### Minimum direct gaps across a set of crystals that contain oxygen

We calculated the minimum direct gaps of 17 crystals that contain oxygen with GLLB-SC, running the calculations in GPAW. The table gathers the results. The geometry of each crystal comes from an earlier relaxation with PBEsol, a separate method. The mean atomic mass in the table is not a result of the calculations. It follows directly from the chemical formula.

```json
[
  {"crystal": "Sr3ZrTi2O9", "structure": "P-3m1", "mean atomic mass (u)": 39.59, "minimum direct gap (eV)": 4.7},
  {"crystal": "SiO2", "structure": "Ama2", "mean atomic mass (u)": 20.03, "minimum direct gap (eV)": 10.1},
  {"crystal": "Ga2O3", "structure": "Ia-3", "mean atomic mass (u)": 37.49, "minimum direct gap (eV)": 4.7},
  {"crystal": "MgZnAl3GaO8", "structure": "R3m", "mean atomic mass (u)": 26.31, "minimum direct gap (eV)": 6.7},
  {"crystal": "Sr2ZnWO6", "structure": "P2_1/c", "mean atomic mass (u)": 52.05, "minimum direct gap (eV)": 5.2},
  {"crystal": "ScBO3", "structure": "R-3c", "mean atomic mass (u)": 20.75, "minimum direct gap (eV)": 7.9},
  {"crystal": "LiTaGeO5", "structure": "C2/c", "mean atomic mass (u)": 42.56, "minimum direct gap (eV)": 6.5},
  {"crystal": "LiTaO3", "structure": "R3c", "mean atomic mass (u)": 47.18, "minimum direct gap (eV)": 6.4},
  {"crystal": "ZrSO", "structure": "P2_13", "mean atomic mass (u)": 46.43, "minimum direct gap (eV)": 5.0},
  {"crystal": "MgGa2O4", "structure": "Imma", "mean atomic mass (u)": 32.54, "minimum direct gap (eV)": 5.0},
  {"crystal": "ZrSiO4", "structure": "F-43m", "mean atomic mass (u)": 30.55, "minimum direct gap (eV)": 9.1},
  {"crystal": "Hf3TiO8", "structure": "P-4m2", "mean atomic mass (u)": 59.28, "minimum direct gap (eV)": 4.3},
  {"crystal": "ScGaBi2O6", "structure": "R3", "mean atomic mass (u)": 62.86, "minimum direct gap (eV)": 5.3},
  {"crystal": "NaAlO2", "structure": "R-3m", "mean atomic mass (u)": 20.49, "minimum direct gap (eV)": 8.7},
  {"crystal": "Hf2TiO6", "structure": "I4/mmm", "mean atomic mass (u)": 55.65, "minimum direct gap (eV)": 3.3},
  {"crystal": "Rb2MoO4", "structure": "C2/m", "mean atomic mass (u)": 47.27, "minimum direct gap (eV)": 7.0},
  {"crystal": "KScO2", "structure": "R-3m", "mean atomic mass (u)": 29.01, "minimum direct gap (eV)": 7.4}
]
```

Sort the rows by mean atomic mass and the minimum direct gap mostly drops as you go, so a higher mean atomic mass usually means a smaller minimum direct gap. Not every pair follows this rule. Rb2MoO4 has a higher mean atomic mass than MgGa2O4 (47.27 u against 32.54 u), yet its minimum direct gap is larger: 7.0 eV against 5.0 eV.